I ran EAM calculations in LAMMPS 22 Jul 2025 for 8 crystals of space group P3m1, and the table below gives the Young's modulus, elastic constant C44, density and elastic constant C33 that came out of them.

| crystal | Young's modulus (GPa) | C44 (GPa) | density (g/cm³) | C33 (GPa) |
|---|---|---|---|---|
| Fe2Co5Pt3 | 151.1 | 59.76 | 13.1 | 302.0 |
| Co7Cu3 | 167.9 | 55.44 | 8.8 | 299.3 |
| Fe2Co5Ni3 | 159.7 | 53.13 | 8.7 | 301.6 |
| Fe2Co5Pd3 | 147.2 | 51.54 | 9.6 | 284.9 |
| Co3Cu4Pt | 136.8 | 45.71 | 11.0 | 262.5 |
| AlCoAg | 124.9 | 41.14 | 7.2 | 213.1 |
| Ti2Ta | 114.9 | 37.10 | 8.6 | 237.2 |
| AlNiCu2 | 73.9 | 24.99 | 7.0 | 157.6 |

The highest Young's modulus belongs to Co7Cu3 and the lowest Young's modulus belongs to AlNiCu2, with values of 167.9 GPa and 73.9 GPa. The elastic constant C44 follows the Young's modulus fairly well, in the sense that crystals whose Young's modulus is higher mostly have a higher elastic constant C44 too. Co7Cu3 and Fe2Co5Pt3 go against the trend. With a Young's modulus of 167.9 GPa, Co7Cu3 lies above Fe2Co5Pt3 at 151.1 GPa, while its elastic constant C44 is lower, at 55.44 GPa against 59.76 GPa. Take Fe2Co5Ni3 159.7 GPa, Fe2Co5Pd3 147.2 GPa, Fe2Co5Pt3 151.1 GPa, where one element moves down its group and the rest stay the same. The Young's modulus changes direction along the way. The mean Young's modulus is 152.7 GPa for the 3 crystals that contain iron and 123.7 GPa for all the others.